## Computed effective hole mass and effective electron mass in sheets that contain sulfur

Shown below are 6 sheets that contain sulfur with their effective hole mass and effective electron mass. All values were calculated with r2SCAN using GPAW 26.7.0. Before these calculations, the structures were relaxed with a different method, r2SCAN+D3(BJ).

| crystal | form | hole mass (mₑ) | electron mass (mₑ) |
|---|---|---|---|
| Mo2SeS3 | 2 layers | 1.1 | 0.5 |
| Ga2In2Se3S | 2 layers | 3.1 | 0.2 |
| Sn4TeSe4S3 | 2 layers | 0.4 | 0.3 |
| HfS2 | single layer | 0.3 | 0.5 |
| WSeS | 4 layers | 0.7 | 0.6 |
| PtSnS4 | single layer | 0.5 | 0.5 |

Among these crystals, the effective electron mass is largest for WSeS and smallest for Ga2In2Se3S, at 0.6 mₑ and 0.2 mₑ respectively. Knowing the effective electron mass of a crystal in this table says little about its effective hole mass.